# Data brief: bulk modulus, minimum optical phonon frequency and band gap of crystals that contain beryllium

The table lists bulk modulus, minimum optical phonon frequency and band gap for 10 crystals that contain beryllium. All values were calculated with PBEsol in Quantum ESPRESSO.

```json
[
  {"crystal": "BeMoO4 (F-43m)", "bulk modulus (GPa)": 86, "min. optical phonon at Γ (cm⁻¹)": 22, "band gap (eV)": 4.024},
  {"crystal": "LiBeSb (P4/nmm)", "bulk modulus (GPa)": 43, "min. optical phonon at Γ (cm⁻¹)": 26, "band gap (eV)": 0.630},
  {"crystal": "ZnBeCdTe3 (P3m1)", "bulk modulus (GPa)": 49, "min. optical phonon at Γ (cm⁻¹)": 30, "band gap (eV)": 1.145},
  {"crystal": "Zn2BeSeS2 (P3m1)", "bulk modulus (GPa)": 78, "min. optical phonon at Γ (cm⁻¹)": 55, "band gap (eV)": 1.940},
  {"crystal": "BeCdTeSe (Pmm2)", "bulk modulus (GPa)": 56, "min. optical phonon at Γ (cm⁻¹)": 64, "band gap (eV)": 0.958},
  {"crystal": "Zn2BeSeS2 (I-4m2)", "bulk modulus (GPa)": 80, "min. optical phonon at Γ (cm⁻¹)": 72, "band gap (eV)": 2.327},
  {"crystal": "MgBeSe2 (R-3m)", "bulk modulus (GPa)": 78, "min. optical phonon at Γ (cm⁻¹)": 80, "band gap (eV)": 0.921},
  {"crystal": "Be5Pd (F-43m)", "bulk modulus (GPa)": 154, "min. optical phonon at Γ (cm⁻¹)": 281, "band gap (eV)": 0.000},
  {"crystal": "Be5Co (F-43m)", "bulk modulus (GPa)": 155, "min. optical phonon at Γ (cm⁻¹)": 294, "band gap (eV)": 0.000},
  {"crystal": "BeO (wurtzite)", "bulk modulus (GPa)": 219, "min. optical phonon at Γ (cm⁻¹)": 322, "band gap (eV)": 7.523}
]
```

- For bulk modulus, BeO leads with 219 GPa. LiBeSb comes last with 43 GPa.
- The trend is positive. A higher minimum optical phonon frequency usually comes with a higher bulk modulus.
- The trend fails for BeCdTeSe and BeMoO4. By minimum optical phonon frequency, BeCdTeSe is ahead: 64 cm⁻¹ against 22 cm⁻¹. By bulk modulus, the result is lower for BeCdTeSe: 56 GPa against 86 GPa.

Band gaps calculated with PBEsol are usually smaller than measured ones.